## Point defects in crystals that contain aluminium, outward shift of the neighbours and maximum gap near the Fermi level

Below are the outward shift of the neighbours and maximum gap near the Fermi level for 9 point defects in crystals that contain aluminium. I computed every value with PBEsol in the unnamed plane-wave code.

| crystal | crystal structure | defect | mean outward shift of neighbours (Å) | max. gap near the Fermi level (eV) |
|---|---|---|---|---|
| ScZnAlO4 | R3m | Zn vacancy, cell of 27 atoms | 0.150 | 3.546 |
| Y3Al2GaIn2N8 | Cm | N vacancy (next to 2 Al, 1 Ga and 3 Y), cell of 31 atoms | 0.030 | 0.600 |
| AlBN2 | Pmc2_1 | N vacancy (next to 2 Al and 2 B), cell of 63 atoms | 0.011 | 1.825 |
| Al2InAs2P | P3m1 | P-on-As antisite (next to 3 Al and 1 In), cell of 54 atoms | -0.062 | 1.380 |
| ScAl2InN4 | I-4 | Sc-on-In antisite, cell of 32 atoms | -0.065 | 2.674 |
| AlGa3In4N8 | Cm | N vacancy (site 2 of 8), cell of 31 atoms | -0.120 | 1.164 |
| Al3InAs3P | Pm | Al-on-In antisite, cell of 32 atoms | -0.139 | 1.438 |
| AlGa5As3P3 | Cm | P vacancy (site 2 of 3), cell of 35 atoms | -0.176 | 0.267 |
| AlPO4 | I-4 | O vacancy, −1% biaxial strain in the (001) plane, cell of 47 atoms | -0.294 | 5.269 |

The outward shift of the neighbours of the Zn vacancy in ScZnAlO4, 0.150 Å, is the largest outward shift of the neighbours here, while that of the O vacancy in AlPO4, -0.294 Å, is the smallest outward shift of the neighbours. Sorting by the maximum gap near the Fermi level does not bring the outward shift of the neighbours into any recognisable order. Mean outward shift of the neighbours: -0.168 Å over the 4 crystals that contain phosphorus, 0.001 Å over all others.